Using rev-vdW-DF2 within VASP 6.6.1, we calculated the longitudinal speed of sound and formation energy of 8 crystals that contain aluminium. The results are collected in the table. Unlike the other columns, the mean atomic mass is determined by the formula alone and not by the calculations.

```
crystal    structure  longitudinal speed of sound (km/s)  mean atomic mass (u)  formation energy (eV/atom)
KNaAl2Te4       I422                                3.13                  78.3                       -0.74
Ta3AlC         Pm-3m                                4.24                 116.4                       -0.12
AlGaSbAs        Pmm2                                4.66                  73.3                       -0.24
AlGaSbP         Pmm2                                5.15                  62.4                       -0.27
AlBAsN          Amm2                                6.36                  31.7                       -0.55
AlCo       CsCl type                                7.33                  43.0                       -0.63
AlBAsN           R3m                                8.26                  31.7                       -0.64
AlN         wurtzite                               10.59                  20.5                       -1.60
```

The mean atomic mass generally runs counter to the longitudinal speed of sound, being lower in crystals whose longitudinal speed of sound is higher. A counterexample is given by Ta3AlC and KNaAl2Te4. With a longitudinal speed of sound of 4.24 km/s, Ta3AlC exceeds KNaAl2Te4 (3.13 km/s) in this respect, but its mean atomic mass, 116.4 u, is higher than the 78.3 u found for KNaAl2Te4. The mean longitudinal speed of sound is 8.40 km/s for the 3 crystals that contain nitrogen and 4.90 km/s for all others. Of all entries, AlN shows the highest longitudinal speed of sound, 10.59 km/s, whereas the longitudinal speed of sound of KNaAl2Te4, 3.13 km/s, is the lowest.